The following 20 crystals of space group R-3m that contain fluorine were calculated with PBE in GPAW, and the table gives their mean nearest-neighbour distance and band gap. The mean atomic mass requires no calculation beyond the formula of each crystal.

```
crystal  mean nearest-neighbour distance (Å)  mean atomic mass (u)  band gap (eV)
Cs2IF                                 3.3515                   103            3.6
CsAuF2                                2.6918                    92            0.4
Cs2BrF                                3.2733                    91            4.3
Ag2IF                                 2.7290                    90            0.0
Ag2BrF                                2.6422                    79            0.0
Cs2HF                                 3.1086                    71            3.2
LuOF                                  2.2950                    70            5.0
Ag2ClF                                2.6008                    68            0.0
CsRbF2                                2.9377                    64            5.4
CsCuF2                                2.5255                    59            0.4
BaPbF6                                2.1873                    57            3.1
CsKF2                                 2.8356                    53            5.6
Sr2NF                                 2.6360                    52            1.5
AgSbF4                                2.3240                    51            2.6
InOF                                  2.2419                    50            1.3
BaCaF4                                2.4498                    42            6.3
BaGeF6                                1.9636                    40            5.5
NaInF4                                2.2029                    36            4.0
SrCaF4                                2.4173                    34            6.8
NaAsF4                                2.1756                    29            3.8
```

At the upper end of the mean nearest-neighbour distance range is Cs2IF with 3.3515 Å. At the lower end is BaGeF6 with 1.9636 Å. There is a tendency for the mean atomic mass to be higher in crystals whose mean nearest-neighbour distance is larger, with some exceptions. Sr2NF and LuOF do not follow this tendency. Sr2NF has the larger mean nearest-neighbour distance (2.6360 Å against 2.2950 Å), but its mean atomic mass (52 u) is lower than that of LuOF (70 u). Another case: with mean nearest-neighbour distance values of 2.4498 Å for BaCaF4 and 2.1873 Å for BaPbF6, BaCaF4 has the larger mean nearest-neighbour distance, while its mean atomic mass of 42 u is lower than the value of 57 u found for BaPbF6.